The following table contains the formation energy, mean nearest-neighbour distance and density of 8 crystals of space group C2/m. These values were obtained by calculation with PBE, run in VASP 6.6.1.

| crystal | formation energy (eV/atom) | mean nearest-neighbour distance (Å) | density (g/cm³) |
|---|---|---|---|
| W4Mo | 0.000 | 2.753 | 17.15 |
| AlCu2Pt | -0.422 | 2.587 | 10.73 |
| Cd2SeS | -0.482 | 2.697 | 6.22 |
| TaVS5 | -0.562 | 2.241 | 3.30 |
| Y5InN6 | -1.388 | 2.416 | 6.14 |
| Sc2AlN3 | -1.585 | 2.118 | 4.15 |
| TiNb3O8 | -2.676 | 2.027 | 5.38 |
| Ti2TaNbO8 | -2.841 | 2.011 | 6.04 |

Crystals with a larger mean nearest-neighbour distance tended to have a higher formation energy as well. One exception was Cd2SeS, whose mean nearest-neighbour distance of 2.697 Å was larger than the 2.587 Å of AlCu2Pt, while its formation energy, -0.482 eV/atom, was lower than that of AlCu2Pt, -0.422 eV/atom. The mean nearest-neighbour distance ranged from 2.011 Å for Ti2TaNbO8 to 2.753 Å for W4Mo.